Transverse speeds of sound of crystals of space group Cm

Consider the 10 crystals of space group Cm in the table below, whose transverse speeds of sound have been obtained from PET-OMat-S calculations run in UPET. The mean atomic mass is fixed by the formula, so it is not among the calculated results.

```
crystal       mean atomic mass (u)  transverse speed of sound (km/s)
YScN2                         40.5                              4.97
YAl3Ga2N6                     32.8                              4.18
Si4GeSnPbC5                   47.6                              4.13
Al3Ga2InP6                    43.4                              3.64
Ta2NbPO10                     46.1                              3.29
Si3Ge3Sn2                     67.4                              2.85
Si7Sn5                        65.8                              2.83
Ni3Sn2Bi2                    118.8                              1.81
NbBiSe4                      103.0                              1.00
Rb2Sn4Br5Cl5                  76.4                              0.99
```

The transverse speed of sound ranges from 0.99 km/s for Rb2Sn4Br5Cl5 up to 4.97 km/s for YScN2. Broadly speaking, the crystals with a higher transverse speed of sound are those with a lower mean atomic mass, though the link is a tendency rather than a rule. Ni3Sn2Bi2 and Rb2Sn4Br5Cl5 go against this tendency. Ni3Sn2Bi2 has the higher transverse speed of sound (1.81 km/s against 0.99 km/s), yet its mean atomic mass is higher: 118.8 u against 76.4 u.